### Point defects in crystals that contain ruthenium: outward shift of the neighbours, maximum shift of a host atom and density of states near the Fermi level

Using the unnamed code with r2SCAN, the outward shift of the neighbours, maximum shift of a host atom and density of states near the Fermi level were calculated for 6 point defects in crystals that contain ruthenium, and the results are collected in the table below.

| crystal | crystal structure | defect | mean outward shift of neighbours (Å) | max. shift of a host atom (Å) | DOS within 0.4 eV of the Fermi level (states/eV per atom) |
|---|---|---|---|---|---|
| Al3Rh2Ru | P4/mmm | Rh-on-Ru antisite, cell of 24 atoms | 0.0 | 0.02 | 0.2 |
| Al4Co2CuRu | I4/mmm | Cu-on-Ru antisite, cell of 32 atoms | 0.0 | 0.02 | 0.4 |
| LiZn2Ru | Heusler | Ru-on-Li antisite, cell of 32 atoms | 0.0 | 0.04 | 0.6 |
| Nb3Ru | P4/mmm | Ru-on-Nb antisite (next to 4 Nb and 4 Ru), cell of 32 atoms | 0.0 | 0.05 | 0.7 |
| AlGa5Ru6 | Pmmm | Ru vacancy (next to 8 Ga), cell of 23 atoms | 0.0 | 0.04 | 0.7 |
| TaNbRu6 | C2/m | Ta vacancy, cell of 31 atoms | −0.1 | 0.12 | 1.1 |

The density of states near the Fermi level ranges from 0.2 states/eV per atom for the Rh-on-Ru antisite in Al3Rh2Ru up to 1.1 states/eV per atom for the Ta vacancy in TaNbRu6. As a rough trend, the density of states near the Fermi level is higher for crystals whose maximum shift of a host atom is larger. The mean density of states near the Fermi level is 0.4 states/eV per atom for the 3 crystals that contain aluminium and 0.8 states/eV per atom for the others.